# Crystals that contain tungsten: formation energy and density of states near the Fermi level

The table lists the formation energy and density of states near the Fermi level of 11 crystals that contain tungsten, calculated with r2SCAN in GPAW. The column of mean atomic mass follows from composition alone.

```
crystal    structure  mean atomic mass (u)  formation energy (eV/atom)  DOS within 0.2 eV of the Fermi level (states/eV per atom)
Ta5W3           Cmm2                   182                     -0.0266                                                      0.845
InW6Sn          Pm-3                   167                      0.3734                                                      0.513
VWSi4           C2/m                    58                     -0.3487                                                      0.307
Ta3W3N4         P4mm                   115                     -0.7463                                                      0.269
WMoSi4        P4/mmm                    65                     -0.3835                                                      0.071
ZrW2C3          Immm                    82                     -0.2445                                                      0.407
WP              Pnma                   107                     -0.3940                                                      0.368
TaW2MoN4       P-3m1                    88                     -0.5040                                                      0.413
TaWMo2As4       Pmm2                   107                     -0.2691                                                      0.487
Ir3W        P6_3/mmc                   190                     -0.3540                                                      0.517
Ta3W            Cmmm                   182                     -0.0202                                                      1.020
```

Of the crystals listed, InW6Sn has the highest formation energy (0.3734 eV/atom) and Ta3W3N4 the lowest formation energy (-0.7463 eV/atom). The density of states near the Fermi level is mostly higher where the formation energy is higher, though not in every case. VWSi4 and TaW2MoN4 run against this tendency: VWSi4 has the higher formation energy (-0.3487 eV/atom against -0.5040 eV/atom), yet its density of states near the Fermi level is lower (0.307 states/eV per atom against 0.413 states/eV per atom).